For 9 crystals that contain thallium we have calculated the band gap and density with PBE, and the runs were done in VASP. The results are tabulated below.

```
crystal       structure  band gap (eV)  density (g/cm³)
Cs2TlSbBr6        Fm-3m           1.25             4.15
CsTlI2Br         P4/mmm           0.00             4.78
Cs2TlAuI6        P4/mmm           0.00             5.21
CsTlF3            Fm-3m           2.13             5.66
YTlSeS              R3m           1.39             5.99
Ga2Tl2SbAsP2       Pmm2           0.00             6.08
GaTlTeSe         P4/mbm           0.62             6.63
CsRbTl2Bi4O8         C2           2.24             6.66
Tl6SbPO6             Cm           0.46             6.98
```

No obvious pattern links the density of these crystals to their band gap. Of the crystals listed, Tl6SbPO6 has the highest density, at 6.98 g/cm³, whilst Cs2TlSbBr6 has the lowest, at 4.15 g/cm³. Taking only the 5 crystals that contain caesium gives a mean density of 5.29 g/cm³. The rest of the table gives 6.42 g/cm³. Measured band gaps are usually larger than those obtained with PBE.